# Films with (11-20) faces, with minimum direct gap and electron affinity

Each of the 16 films with (11-20) faces in this table has its minimum direct gap and electron affinity given, calculated with optB88-vdW in CP2K. All structures were first relaxed with PBE. The calculations here then started from them.

```json
[
  {"crystal": "Sc3InN4(11-20)", "crystal structure": "R-3m", "film": "8.1 Å", "minimum direct gap (eV)": 0.61, "electron affinity (eV)": 3.51},
  {"crystal": "B2PN(11-20)", "crystal structure": "P3m1", "film": "7.2 Å", "minimum direct gap (eV)": 1.44, "electron affinity (eV)": 3.99},
  {"crystal": "Ge4SnC(11-20)", "crystal structure": "P3m1", "film": "3.9 Å", "minimum direct gap (eV)": 0.56, "electron affinity (eV)": 4.39},
  {"crystal": "Ga2PN(11-20)", "crystal structure": "R3m", "film": "5.3 Å", "minimum direct gap (eV)": 0.87, "electron affinity (eV)": 4.81},
  {"crystal": "Al3Ga2SbAs4(11-20)", "crystal structure": "R3m", "film": "6.2 Å", "minimum direct gap (eV)": 0.31, "electron affinity (eV)": 4.93},
  {"crystal": "Cd2TeSe(11-20)", "crystal structure": "P3m1", "film": "4.5 Å", "minimum direct gap (eV)": 2.15, "electron affinity (eV)": 3.70},
  {"crystal": "SiGe3(11-20)", "crystal structure": "P3m1", "film": "4.0 Å, H-capped", "minimum direct gap (eV)": 3.02, "electron affinity (eV)": 3.04},
  {"crystal": "HfAlN2F(11-20)", "crystal structure": "P-6m2", "film": "6.6 Å", "minimum direct gap (eV)": 0.16, "electron affinity (eV)": 4.47},
  {"crystal": "Ge2SnTeSe2(11-20)", "crystal structure": "P3m1", "film": "8.3 Å", "minimum direct gap (eV)": 0.97, "electron affinity (eV)": 4.25},
  {"crystal": "Al3As2P(11-20)", "crystal structure": "P3m1", "film": "4.0 Å", "minimum direct gap (eV)": 2.28, "electron affinity (eV)": 3.89},
  {"crystal": "AlGaB2N4(11-20)", "crystal structure": "P3m1", "film": "7.2 Å", "minimum direct gap (eV)": 2.07, "electron affinity (eV)": 3.31},
  {"crystal": "Cu3AuSO(11-20)", "crystal structure": "R3m", "film": "6.6 Å", "minimum direct gap (eV)": 1.03, "electron affinity (eV)": 4.50},
  {"crystal": "Pb2SeS(11-20)", "crystal structure": "R-3m", "film": "4.3 Å", "minimum direct gap (eV)": 1.83, "electron affinity (eV)": 3.27},
  {"crystal": "Al4GaSbAs4(11-20)", "crystal structure": "R3m", "film": "4.1 Å", "minimum direct gap (eV)": 1.98, "electron affinity (eV)": 3.65},
  {"crystal": "NaYS2(11-20)", "crystal structure": "R-3m", "film": "4.0 Å", "minimum direct gap (eV)": 3.05, "electron affinity (eV)": 2.90},
  {"crystal": "TiSiC2(11-20)", "crystal structure": "P6_3mc", "film": "6.4 Å", "minimum direct gap (eV)": 0.94, "electron affinity (eV)": 3.71}
]
```

The electron affinity ranges from 2.90 eV for NaYS2(11-20) up to 4.93 eV for Al3Ga2SbAs4(11-20). Crystals with a larger minimum direct gap mostly have a smaller electron affinity. Compare B2PN(11-20) and Sc3InN4(11-20). The minimum direct gap of B2PN(11-20) is larger, 1.44 eV against 0.61 eV, but its electron affinity is larger: 3.99 eV against 3.51 eV.